Results for crystals of three elements: density and maximum zone-centre phonon frequency without LO shift

The table below lists the density and maximum zone-centre phonon frequency without LO shift of 10 crystals of three elements, all calculated with SevenNet-l3i5 in SevenNet 0.13.0.

```
crystal   structure  density (g/cm³)  max. phonon at Γ, no LO shift (cm⁻¹)
CaMgF4         Cmmm              2.8                                 468.2
KCuF2        P4/mmm              3.7                                 319.6
SnC2O6           C2              4.3                                1092.7
AlIn2As3       P3m1              4.8                                 319.7
SiGe3Sn2       P3m1              5.0                                 316.8
MnCdO2         R-3m              6.6                                 410.5
Mn2SiGe        P2_1              7.0                                 397.3
Pb4Sb2O      I4/mmm              8.8                                 185.2
Ni5AuSn6        R-3              9.1                                 238.3
TaIn2Ni      I4/mmm             10.7                                 172.1
```

The maximum zone-centre phonon frequency without LO shift is highest for SnC2O6 (1092.7 cm⁻¹) and lowest for TaIn2Ni (172.1 cm⁻¹). On the whole, the maximum zone-centre phonon frequency without LO shift falls as the density rises.

One exception is given by MnCdO2 and KCuF2: the density is higher for MnCdO2 (6.6 g/cm³) than for KCuF2 (3.7 g/cm³), while the maximum zone-centre phonon frequency without LO shift is higher for MnCdO2 (410.5 cm⁻¹) than for KCuF2 (319.6 cm⁻¹). Splitting the table, we find a mean maximum zone-centre phonon frequency without LO shift of 562.8 cm⁻¹ for the 3 crystals that contain oxygen and of 318.9 cm⁻¹ for all others.